This table holds 11 crystals of space group C222 that contain silicon. Each row gives the mean nearest-neighbour distance, phonon-limited resistivity at 300 K, electron mean free path at 300 K and lattice parameter b, calculated with PBEsol in the unnamed code. These results say nothing about whether each crystal can be made. Some of the crystals exist only on paper.

| crystal | mean nearest-neighbour distance (Å) | resistivity from phonons at 300 K (μΩ cm) | electron mean free path at 300 K (nm) | b (Å) |
|---|---|---|---|---|
| NbV2Si6 | 2.487 | 42.4 | 5.16 | 7.9718 |
| TiMo2Si6 | 2.513 | 68.2 | 5.43 | 8.0256 |
| NbMo2Si6 | 2.540 | 39.3 | 7.91 | 8.0318 |
| NbW2Si6 | 2.543 | 33.0 | 8.84 | 8.0380 |
| Ti2VSi4Ge2 | 2.545 | 15.0 | 12.65 | 8.1732 |
| Ti2MoSi4Ge2 | 2.541 | 17.7 | 13.35 | 8.2190 |
| Ti2TaSi4Ge2 | 2.558 | 13.9 | 13.88 | 8.2667 |
| Ti2MoSi6 | 2.532 | 16.5 | 15.23 | 8.0866 |
| Ti2WSi6 | 2.530 | 15.3 | 16.74 | 8.0867 |
| TiNb2Si6 | 2.558 | 14.9 | 17.57 | 8.2278 |
| TiTa2Si6 | 2.553 | 12.7 | 20.83 | 8.2160 |

The table shows a trend. The mean nearest-neighbour distance is usually larger in crystals whose lattice parameter b is larger. An exception is Ti2MoSi4Ge2 against Ti2VSi4Ge2. Its lattice parameter b is larger (8.2190 Å against 8.1732 Å), yet its mean nearest-neighbour distance is smaller (2.541 Å against 2.545 Å).